### Band gaps of crystals that contain gallium

Below are the calculated band gaps of 6 crystals that contain gallium. The calculations used LDA as implemented in FLEUR. Before these calculations, all structures were relaxed with r2SCAN. The mean atomic mass is not a result of the calculations, but follows directly from the chemical formula.

| crystal | band gap (eV) | mean atomic mass (u) |
|---|---|---|
| Y5GaN6 (P-6m2) | 0.97 | 49.86 |
| YGaIn2N4 (Pm) | 0.61 | 55.54 |
| AlGaIn2P4 (P-42m) | 1.09 | 56.28 |
| Ga4C (R-3m) | 0.00 | 58.18 |
| Al2GaSb3 (I-4m2) | 0.56 | 81.49 |
| Ga3Te2S (P-3m1) | 0.00 | 82.74 |

There is a general tendency for a larger band gap to go with a lower mean atomic mass. The comparison of AlGaIn2P4 with Y5GaN6 runs against the tendency: the band gap of AlGaIn2P4 is larger (1.09 eV against 0.97 eV), whereas its mean atomic mass is higher (56.28 u against 49.86 u).